# Calculated maximum atomic spin moment, maximum gap near the Fermi level and substitution energy of cadmium-doped crystals

Here we collect 11 cadmium-doped crystals and their maximum atomic spin moment, maximum gap near the Fermi level and substitution energy. Every value was calculated with PBEsol, using Quantum ESPRESSO.

| crystal | crystal structure | defect | max. spin moment of an atom (μB) | max. gap near the Fermi level (eV) | substitution energy (eV) |
|---|---|---|---|---|---|
| LiMgVO4 | Cmcm | Cd-doped, cell of 28 atoms | 0.38 | 3.034 | 3.83 |
| Al2GaInO6 | P-3m1 | Cd-doped, cell of 40 atoms | 0.22 | 2.068 | 7.42 |
| AlF3 | R-3c | Cd-doped, cell of 32 atoms | 0.19 | 6.736 | 9.41 |
| LiF | rock salt | Cd-doped, cell of 32 atoms | 0.15 | 5.050 | 6.07 |
| Li2AlGaO4 | C2/m | Cd-doped, cell of 32 atoms | 0.13 | 3.899 | 4.79 |
| NaTlO2 | R-3m | Cd-doped, cell of 28 atoms | 0.12 | 0.657 | 0.65 |
| ScAlGa2N4 | P-42m | Cd-doped, cell of 32 atoms | 0.11 | 2.158 | 5.19 |
| AlGaO3 | R3c | Cd-doped, cell of 40 atoms | 0.10 | 3.344 | 4.42 |
| AlIn3O6 | R3 | Cd-doped, cell of 40 atoms | 0.10 | 1.630 | 3.01 |
| LaYO3 | P3m1 | Cd-doped, cell of 30 atoms | 0.10 | 3.668 | 8.17 |
| ScAlGa2O6 | R3 | Cd-doped, cell of 40 atoms | 0.10 | 3.545 | 4.26 |

Of all crystals in the table, Cd-doped AlF3 has the highest substitution energy (9.41 eV) and Cd-doped NaTlO2 the lowest substitution energy (0.65 eV). There is a rough trend that the maximum gap near the Fermi level is larger where the substitution energy is higher.

The trend breaks for Cd-doped Al2GaInO6 and Cd-doped ScAlGa2O6. Cd-doped Al2GaInO6 has a substitution energy of 7.42 eV and Cd-doped ScAlGa2O6 one of 4.26 eV, yet the maximum gap near the Fermi level is 2.068 eV for Cd-doped Al2GaInO6 and 3.545 eV for Cd-doped ScAlGa2O6, so smaller for Cd-doped Al2GaInO6. Crystals that contain oxygen (8 of them) have a mean substitution energy of 4.57 eV, compared with 6.89 eV for the others.

The defects are neutral, and their energies are for atoms exchanged with the pure elements.